Calculations with HSE06@PBE in GPAW 26.7.0 give the minimum direct gaps of the 13 crystals that contain sulfur collected in the table. Before these calculations, the structures were relaxed with PBE. Unlike the other columns, the mean atomic mass was not calculated but taken from the formula.

```
crystal    structure  mean atomic mass (u)  minimum direct gap (eV)
CsRbAu6S4         Cm                 127.4                      2.4
CsLaS2          R-3m                  84.0                      3.7
SnSeS           Imma                  76.6                      1.1
MgCdTeS          R3m                  74.1                      1.4
InS             Pnnm                  73.4                      2.4
In2S3             Cc                  65.2                      1.9
RbYS2           R-3m                  59.6                      4.1
Mg2ZnCdS4       P4mm                  44.3                      2.3
AlGaS3           R32                  38.6                      2.4
ZnAl2S4       spinel                  35.4                      3.4
Mo2TeSO12       I4mm                  34.0                      2.8
Al2CS           P3m1                  24.5                      3.2
Li2Be2SiS       P4mm                  15.3                      1.6
```

There is no obvious connection here between minimum direct gap and mean atomic mass. Of all the crystals listed, RbYS2 has the largest minimum direct gap (4.1 eV) and SnSeS the smallest (1.1 eV).